This entry collects elastic constant C12 and mean nearest-neighbour distance of 15 crystals of space group R3m that contain sulfur. We calculated everything with PET-OMAD-S, using UPET.

| crystal | C12 (GPa) | mean nearest-neighbour distance (Å) |
|---|---|---|
| NiS | 82 | 2.2131 |
| BeCdSeS | 42 | 2.2273 |
| AlCdPS | 49 | 2.3643 |
| BeHg3SeS3 | 45 | 2.3683 |
| ZnAl4As4S | 44 | 2.4012 |
| Ge4SeS7 | 31 | 2.4177 |
| Zn4Te2SeS | 37 | 2.4574 |
| MgHgS2 | 48 | 2.4709 |
| Mg4TeSeS2 | 38 | 2.5133 |
| Hf4SeS7 | 25 | 2.5404 |
| Mg3Cd4Se5S2 | 42 | 2.5520 |
| CdHgTeS | 35 | 2.6081 |
| Hg2TeS | 35 | 2.6098 |
| MgSnSeS | 40 | 2.7369 |
| GeSnTeS | 26 | 2.7926 |

NiS comes out with the highest elastic constant C12, 82 GPa. The lowest elastic constant C12 belongs to Hf4SeS7, at 25 GPa. Elastic constant C12 and mean nearest-neighbour distance tend to move in opposite directions here: where the elastic constant C12 is higher, the mean nearest-neighbour distance is mostly smaller. Mg3Cd4Se5S2 and Ge4SeS7 don't fit this. The elastic constant C12 of Mg3Cd4Se5S2 is higher (42 GPa vs. 31 GPa), but its mean nearest-neighbour distance of 2.5520 Å is larger than the 2.4177 Å of Ge4SeS7. These results don't settle whether each crystal can be made. Some of them exist only on paper.